# Computed effective electron mass and band gap of selected crystals that contain zinc

For 16 crystals that contain zinc, the effective electron mass and band gap were computed with LAK, using VASP 6.6.1. The results are given in the table. The crystal structures had been relaxed with r2SCAN before these calculations. No calculation was needed for the mean atomic mass, since it follows from the formula.

```
crystal,structure,electron mass (mₑ),band gap (eV),mean atomic mass (u)
ZnCdHg2Te4,Pmm2,0.040,0.44,136.2
Zn5Te4S,R3m,0.202,1.14,86.9
ZnCd7Se8,P3m1,0.126,1.45,92.8
Mg2Zn5CdO8,Cm,0.258,1.52,38.5
Zn2CdWO6,Imm2,0.440,1.64,52.3
Zn2Cd3HgS6,Cm,0.181,1.69,71.7
MgZn4O5,I-4m2,0.253,1.78,36.6
Zn8Te7Se,Pmm2,0.147,1.79,93.5
Zn2SnO4,Pbam,0.227,2.24,44.8
Na3LiZn2S4,Imm2,0.282,2.41,33.5
Mg3ZnS4,C2/m,0.366,2.56,33.3
Zn2SiSnO6,P2_1/c,0.274,3.22,37.4
Mg3Zn5S8,Pm,0.251,3.61,41.0
Na2ZnSiO4,C222_1,0.430,3.84,25.4
Zn4Si3GeN8,P1,0.316,3.97,33.2
HfZn2SiO6,P2_1/c,0.368,4.29,43.3
```

Crystals with a larger band gap mostly have a lower mean atomic mass, though this is a tendency and not a strict rule. Compare HfZn2SiO6 with Na3LiZn2S4. Although HfZn2SiO6 has the larger band gap (4.29 eV versus 2.41 eV), its mean atomic mass of 43.3 u is higher than the 33.5 u of Na3LiZn2S4. If we separate out the 4 crystals that contain silicon, their mean band gap comes to 3.83 eV, against 1.86 eV for the rest. The band gap ranges from 0.44 eV for ZnCdHg2Te4 to 4.29 eV for HfZn2SiO6.